## Computed elastic constant C11, elastic constant C33, elastic constant C44 and elastic constant C13 for crystals of 5 elements

The following table holds elastic constant C11, elastic constant C33, elastic constant C44 and elastic constant C13 of 8 crystals of 5 elements, as computed with PBEsol in Quantum ESPRESSO 7.5.

<table>
<tr><th>crystal</th><th>C11 (GPa)</th><th>C33 (GPa)</th><th>C44 (GPa)</th><th>C13 (GPa)</th></tr>
<tr><td>KZn2BO3F2 (R32)</td><td>100.6</td><td>7.30</td><td>8</td><td>8</td></tr>
<tr><td>AlCdCuHgSe4 (I-4)</td><td>78.8</td><td>75.66</td><td>29</td><td>53</td></tr>
<tr><td>LaNbSiGeO8 (I-4m2)</td><td>298.4</td><td>444.53</td><td>33</td><td>114</td></tr>
<tr><td>ZrHfTiGeO8 (I-4)</td><td>398.9</td><td>331.57</td><td>39</td><td>129</td></tr>
<tr><td>NaLiTaNbO6 (R3)</td><td>204.2</td><td>219.06</td><td>59</td><td>65</td></tr>
<tr><td>ZrHfSiGeO8 (I-4)</td><td>426.9</td><td>339.60</td><td>81</td><td>148</td></tr>
<tr><td>ZrSiGeSnO8 (I-4m2)</td><td>341.4</td><td>445.74</td><td>85</td><td>140</td></tr>
<tr><td>ZrHfSiGeO8 (I-4m2)</td><td>395.5</td><td>466.52</td><td>95</td><td>148</td></tr>
</table>

The table shows the elastic constant C11 mostly following the elastic constant C13: higher elastic constant C13, higher elastic constant C11. Compare AlCdCuHgSe4 with KZn2BO3F2: the elastic constant C13 of AlCdCuHgSe4 is higher (53 GPa against 8 GPa), and still its elastic constant C11 is lower, at 78.8 GPa against 100.6 GPa. ZrHfSiGeO8 (I-4) has the highest elastic constant C11 in the table, at 426.9 GPa, and AlCdCuHgSe4 the lowest, at 78.8 GPa.

Calculations of this kind leave open whether every crystal here can be made. Some of them exist only on paper.